We start with 8 crystals of space group Cm that contain arsenic. Their band gap and effective hole mass were calculated with r2SCAN in GPAW, and the table shows the results.

```
crystal      band gap (eV)  hole mass (mₑ)
Al3Sb2As               1.2           0.222
Al5GaAs6               1.8           0.241
In6SbAsP4              0.4           0.099
Al5InSb5As             1.0           0.190
Al3In3AsP5             1.9           0.337
Al3Ga3SbAs5            1.0           0.197
AlInBAs3               0.6           0.166
Al2In3As3P2            1.3           0.206
```

Of all the crystals in the table, Al3In3AsP5 has the largest band gap, at 1.9 eV, and In6SbAsP4 the smallest band gap, at 0.4 eV. As a rule, though not without exceptions, the crystals whose band gap is larger also have a larger effective hole mass. Not every pair follows this pattern. Compare Al2In3As3P2 and Al3Sb2As: Al2In3As3P2 has the larger band gap, 1.3 eV to 1.2 eV, and still its effective hole mass, 0.206 mₑ, is smaller than the 0.222 mₑ of Al3Sb2As. It helps to split the table in two. Of the crystals, 4 contain antimony, and their mean band gap is 0.9 eV, whereas the other crystals have a mean of 1.4 eV.